**Computed density and mean nearest-neighbour distance of crystals of space group C2 that contain germanium**

Here are the calculated density and mean nearest-neighbour distance for 21 crystals of space group C2 that contain germanium, obtained with PBEsol in GPAW. The mean atomic masses are taken from the formulas and were not calculated.

\begin{tabular}{lrrr}
\hline
crystal & density (g/cm³) & mean atomic mass (u) & mean nearest-neighbour distance (Å) \\
\hline
Si3GeO8 & 2.7 & 24 & 1.64 \\
SiGe2S6 & 3.1 & 41 & 2.19 \\
GeSeS & 4.0 & 61 & 2.29 \\
Ti2Si3Ge & 4.9 & 42 & 2.55 \\
ScInGe2O7 & 4.9 & 38 & 1.83 \\
Zn4SiGe3As8 & 5.2 & 69 & 2.39 \\
Mg2Ag4GeSnSe8 & 5.2 & 81 & 2.52 \\
V2Si3Ge & 5.5 & 43 & 2.48 \\
Zn2Cu4GeSnSe8 & 5.7 & 76 & 2.41 \\
SiGe3Sn2N8 & 5.8 & 43 & 1.85 \\
TiVSi2Ge2 & 5.9 & 50 & 2.53 \\
TiNbSi2Ge2 & 6.4 & 57 & 2.58 \\
Zr3HfSi6Ge2 & 6.4 & 64 & 2.66 \\
ZrHfTi2Si4Ge4 & 6.7 & 64 & 2.62 \\
Zr2SiGe3 & 6.9 & 71 & 2.70 \\
TiTaSi2Ge2 & 8.0 & 72 & 2.58 \\
Hf2Si3Ge & 8.8 & 86 & 2.64 \\
Ta3Si5Ge & 9.5 & 84 & 2.57 \\
TaSiGe & 10.3 & 94 & 2.60 \\
W3Si5Ge & 10.4 & 85 & 2.56 \\
Ta3Si2Ge4 & 10.7 & 99 & 2.61 \\
\hline
\end{tabular}

The mean nearest-neighbour distance is largest for Zr2SiGe3 (2.70 Å) and smallest for Si3GeO8 (1.64 Å). In most cases, the crystal with the higher density also has the larger mean nearest-neighbour distance. W3Si5Ge and Zr3HfSi6Ge2 go against this. The density of W3Si5Ge is higher (10.4 g/cm³ against 6.4 g/cm³), but its mean nearest-neighbour distance is smaller (2.56 Å against 2.66 Å).